Table of surface energy and mean nearest-neighbour distance: films with (110) faces

Listed below are 11 films with (110) faces with their surface energy and mean nearest-neighbour distance. All values were calculated with PET-OMAD-S, using UPET.

| crystal | crystal structure | film | surface energy (J/m²) | mean nearest-neighbour distance (Å) |
|---|---|---|---|---|
| AlGaO3(110) | C2/m | 5.8 Å | 1.22 | 1.80 |
| CuPN2(110) | I-42d | 7.7 Å | 1.58 | 1.71 |
| CuSnP2(110) | I-42d | 5.9 Å | 0.81 | 2.27 |
| Mg2C(110) | antifluorite | 7.7 Å | 1.37 | 2.27 |
| NiO(110) | rock salt | 7.2 Å | 1.03 | 1.97 |
| W2MoSi4Ge2(110) | Imm2 | 9.3 Å | 2.47 | 2.54 |
| Ga2InP3(110) | Cmc2_1 | 7.8 Å | 0.71 | 2.34 |
| Sc2Al2InN5(110) | C2/m | 8.8 Å | 2.29 | 1.98 |
| WMoSi2Ge2(110) | P4mm | 4.6 Å | 1.91 | 2.53 |
| ScZrGa2(110) | Pmmm | 9.6 Å | 1.38 | 2.82 |
| GaP(110) | zinc blende | 11.7 Å | 0.88 | 2.33 |

The lowest surface energy is that of Ga2InP3(110), 0.71 J/m². The highest is that of W2MoSi4Ge2(110), 2.47 J/m². Knowing the surface energy of a crystal in this table says little about its mean nearest-neighbour distance.